The electron affinity and surface energy shown here for 7 films that contain scandium were not measured but calculated, with PBEsol as implemented in VASP.

\begin{tabular}{lrrrr}
\hline
crystal & crystal structure & film & electron affinity (eV) & surface energy (J/m²) \\
\hline
ScAlTeC(11-20) & R3m & 11.4 Å & 3.847 & 0.7 \\
Sc2GeTe3Se(100) & Imm2 & 8.6 Å & 4.236 & 0.3 \\
NaSc2AgO4(010) & C2/m & 4.8 Å & 2.290 & 1.4 \\
Sc2GaN3(001) & I4/mmm & 6.6 Å & 2.578 & 1.1 \\
ScAl2InO6(10-10) & P-3m1 & 5.6 Å & 4.039 & 1.0 \\
Sc3Al2N5(110) & I4/mmm & 4.3 Å & 2.379 & 1.2 \\
Sc2Al3InN6(10-10) & P31m & 9.8 Å & 2.287 & 1.5 \\
\hline
\end{tabular}

A tendency was apparent for the electron affinity to be smaller in crystals whose surface energy was higher. A comparison of ScAl2InO6(10-10) and ScAlTeC(11-20) gave a contrary result: ScAl2InO6(10-10) had a higher surface energy (1.0 J/m², against 0.7 J/m² for ScAlTeC(11-20)), but its electron affinity was larger (4.039 eV, against 3.847 eV). The surface energy was highest for Sc2Al3InN6(10-10), at 1.5 J/m², and lowest for Sc2GeTe3Se(100), at 0.3 J/m².